For 19 films with (010) faces, unnamed-code calculations at the PBEsol level give the electron affinity, surface energy, ionisation energy and minimum direct gap shown below.

<table>
<tr><th>crystal</th><th>crystal structure</th><th>film</th><th>electron affinity (eV)</th><th>surface energy (J/m²)</th><th>ionisation energy (eV)</th><th>minimum direct gap (eV)</th></tr>
<tr><td>YCN(010)</td><td>C2/m</td><td>7.4 Å</td><td>2.73</td><td>1.26</td><td>2.892</td><td>0.3</td></tr>
<tr><td>HgP4(010)</td><td>P2_1/c</td><td>15.6 Å</td><td>4.52</td><td>0.65</td><td>4.925</td><td>0.4</td></tr>
<tr><td>CdPbAsP(010)</td><td>Cc</td><td>8.6 Å</td><td>4.51</td><td>0.52</td><td>4.953</td><td>0.5</td></tr>
<tr><td>GeSnSb2Te5(010)</td><td>Cm</td><td>12.2 Å</td><td>4.04</td><td>0.23</td><td>4.525</td><td>0.5</td></tr>
<tr><td>Ge3SnTe2Se2(010)</td><td>Cm</td><td>6.2 Å</td><td>4.18</td><td>0.42</td><td>4.686</td><td>0.7</td></tr>
<tr><td>SrCaCd4Sb4(010)</td><td>C2/m</td><td>9.4 Å</td><td>3.35</td><td>0.53</td><td>4.055</td><td>0.7</td></tr>
<tr><td>Ge3Sn3Te3SeS2(010)</td><td>Cm</td><td>12.4 Å</td><td>4.06</td><td>0.30</td><td>4.723</td><td>0.8</td></tr>
<tr><td>Y2ScInN4(010)</td><td>C2/m</td><td>6.7 Å</td><td>2.86</td><td>2.08</td><td>3.744</td><td>0.9</td></tr>
<tr><td>Zn2CdHg2Te5(010)</td><td>Imm2</td><td>6.7 Å</td><td>3.92</td><td>0.26</td><td>4.960</td><td>1.0</td></tr>
<tr><td>Ga2O3(010)</td><td>Pbcn</td><td>5.0 Å</td><td>5.31</td><td>1.48</td><td>6.573</td><td>1.3</td></tr>
<tr><td>ScInN2(010)</td><td>Cm</td><td>8.9 Å</td><td>3.28</td><td>1.54</td><td>4.552</td><td>1.3</td></tr>
<tr><td>ZnCd3HgTe5(010)</td><td>Cm</td><td>9.1 Å</td><td>3.90</td><td>0.25</td><td>5.182</td><td>1.3</td></tr>
<tr><td>AlIn4Sb5(010)</td><td>Cm</td><td>4.6 Å</td><td>3.76</td><td>0.40</td><td>4.880</td><td>1.3</td></tr>
<tr><td>Ga5InP6(010)</td><td>Cm</td><td>11.7 Å</td><td>4.37</td><td>0.85</td><td>5.340</td><td>1.6</td></tr>
<tr><td>Ga3InSbAs3(010)</td><td>Cm</td><td>4.2 Å</td><td>3.71</td><td>0.46</td><td>5.118</td><td>1.6</td></tr>
<tr><td>InAgS2(010)</td><td>Pna2_1</td><td>4.1 Å</td><td>3.96</td><td>0.37</td><td>5.904</td><td>2.2</td></tr>
<tr><td>ScAl2InO6(010)</td><td>P2_1/c</td><td>7.7 Å</td><td>3.93</td><td>1.21</td><td>6.310</td><td>2.4</td></tr>
<tr><td>NbGaO4(010)</td><td>P2/c</td><td>16.7 Å</td><td>4.55</td><td>1.17</td><td>7.433</td><td>2.9</td></tr>
<tr><td>MgSc2GeO6(010)</td><td>P2_1/c</td><td>5.3 Å</td><td>2.95</td><td>1.36</td><td>6.342</td><td>3.4</td></tr>
</table>

Surface energy ranges from 0.23 J/m² for GeSnSb2Te5(010) to 2.08 J/m² for Y2ScInN4(010). The electron affinity does not follow the surface energy in any clear way.